Minimum direct gap and formation energy across crystals that contain niobium

Calculations with PBE in VASP supplied the minimum direct gap and formation energy shown for the 6 crystals that contain niobium in this table.

| crystal | structure | minimum direct gap (eV) | formation energy (eV/atom) |
|---|---|---|---|
| Sr2NbInO6 | Amm2 | 3.13 | −2.5552 |
| ScNbO4 | Cmc2_1 | 2.95 | −2.9977 |
| NbGaO4 | Pmc2_1 | 2.59 | −2.2538 |
| NbCuO3 | R-3 | 1.23 | −1.9010 |
| K2NbSbO6 | P4/mmm | 1.06 | −2.0320 |
| Cs4NbTlBr12 | R-3m | 0.66 | −1.3467 |

As a rule, though with exceptions, a crystal whose formation energy is higher has a smaller minimum direct gap. Not every pair follows it, however. For Sr2NbInO6 the formation energy is −2.5552 eV/atom and for ScNbO4 it is −2.9977 eV/atom, so Sr2NbInO6 has the higher formation energy, but its minimum direct gap of 3.13 eV is larger than the 2.95 eV found for ScNbO4. The highest formation energy in the set belongs to Cs4NbTlBr12 (−1.3467 eV/atom), and the lowest belongs to ScNbO4 (−2.9977 eV/atom).